Using UPET 0.3.1 at the PET-OMAD-S level, the shear modulus, elastic constant C33 and elastic constant C44 were worked out for 16 crystals that contain arsenic, as the table shows.

```
crystal      structure  shear modulus (GPa)  C33 (GPa)  C44 (GPa)
BAs           wurtzite               105.75        347       88.5
Hf3Cu4As2        P-62m                56.13        191       83.2
Al2AsN           P-4m2                54.56        164       65.0
Mg2AsH          P4/mmm                34.86        147       20.7
Al6As5P           P3m1                37.13        136       32.6
Al3SbAsP          P3m1                32.69        131       30.1
Ga4InAs5           R3m                32.83        123       28.7
AlGa2In2As5        R3m                30.04        117       25.9
In4AsP3            R3m                29.85        116       25.7
In6As5P           P3m1                26.37        103       22.8
GaInAsP          P-4m2                32.63         94       42.0
GaIn4As4N        I-4m2                29.48         90       35.6
Ca4In4SbAs3        R3m                30.13         80       39.5
CdGeAs2          I-42d                26.18         77       33.9
NaMgAs          P4/nmm                18.66         60       13.7
Na3As         P6_3/mmc                13.91         52       10.2
```

Where the elastic constant C33 was higher, the shear modulus was usually higher too. One exception was In6As5P compared with Ca4In4SbAs3. Its elastic constant C33 was higher, at 103 GPa versus 80 GPa, but its shear modulus, at 26.37 GPa, was lower than the 30.13 GPa of Ca4In4SbAs3. At one end of the range was BAs, with a shear modulus of 105.75 GPa. At the other was Na3As, with 13.91 GPa.